The table below lists the effective hole mass, density and effective electron mass of 15 crystals that contain silicon. All values were calculated with PBEsol in VASP 6.6.1.

| crystal | structure | hole mass (mₑ) | density (g/cm³) | electron mass (mₑ) |
|---|---|---|---|---|
| Ti3SiO8 | Immm | 1.9 | 4.3 | 1.203 |
| HfSiGe2O8 | Immm | 1.6 | 6.8 | 0.312 |
| Si3Ge3N8 | P31c | 1.4 | 4.3 | 0.370 |
| Li2SiN2 | I4/mmm | 1.3 | 1.7 | 0.337 |
| SiGeO4 | P-42_1m | 1.3 | 5.2 | 0.347 |
| Si3GeO8 | P2/m | 1.2 | 4.8 | 0.457 |
| CdAg2SiSe4 | I-4 | 0.8 | 5.6 | 0.080 |
| Hg6Si2O7 | C2/m | 0.7 | 9.0 | 0.439 |
| Cs2SiAsP | Ima2 | 0.7 | 4.0 | 0.545 |
| SiPbS4 | I-4 | 0.6 | 4.0 | 0.588 |
| Si3SnC4 | Amm2 | 0.5 | 4.5 | 0.291 |
| ZnCdSiTe4 | Ama2 | 0.3 | 5.4 | 0.671 |
| CdSiP2 | P-4m2 | 0.2 | 4.0 | 0.228 |
| ZnAl2SiAs4 | I-42m | 0.2 | 4.2 | 0.366 |
| SiSn | R3m | 0.1 | 4.5 | 0.124 |

Of the crystals in the table, Ti3SiO8 has the largest effective hole mass, at 1.9 mₑ, and SiSn has the smallest, at 0.1 mₑ. There is no clear connection here between the effective electron mass and the effective hole mass. The 5 crystals that contain oxygen have a mean effective hole mass of 1.3 mₑ, against 0.6 mₑ for the rest.